## Films with (001) faces: electron affinity and minimum direct gap

What follows is a table of 9 films with (001) faces, each given with its electron affinity and minimum direct gap. None of these figures was measured: they come from calculations with HSE06@PBE, carried out in GPAW. The atomic positions and cell shapes come from a prior relaxation at the PBEsol level.

| crystal | crystal structure | film | electron affinity (eV) | minimum direct gap (eV) |
|---|---|---|---|---|
| NaF(001) | rock salt | 9.3 Å | 0.9 | 7.73 |
| KF(001) | rock salt | 15.9 Å | 0.6 | 7.18 |
| RbF(001) | rock salt | 16.8 Å | 0.6 | 6.87 |
| K4NaCl5(001) | I4/m | 12.3 Å | 1.0 | 6.27 |
| SiGeO4(001) | C2 | 6.3 Å | 4.8 | 4.75 |
| ZrHfO4(001) | P2_1 | 10.5 Å | 1.3 | 3.68 |
| SrS(001) | rock salt | 9.0 Å | 1.6 | 3.61 |
| GaN(001) | rock salt | 12.7 Å | 4.2 | 2.74 |
| Si(001) | diamond | 16.3 Å, H-capped | 3.7 | 1.52 |

For the 3 members of the table that contain fluorine, the mean electron affinity comes to 0.7 eV. The other crystals reach a mean of 2.8 eV. The table points to an inverse tendency: the electron affinity mostly declines as the minimum direct gap grows. The tendency does not hold everywhere. For SiGeO4(001), the minimum direct gap is 4.75 eV, above the 3.61 eV of SrS(001), but the electron affinity of SiGeO4(001), 4.8 eV, is larger than that of SrS(001), 1.6 eV.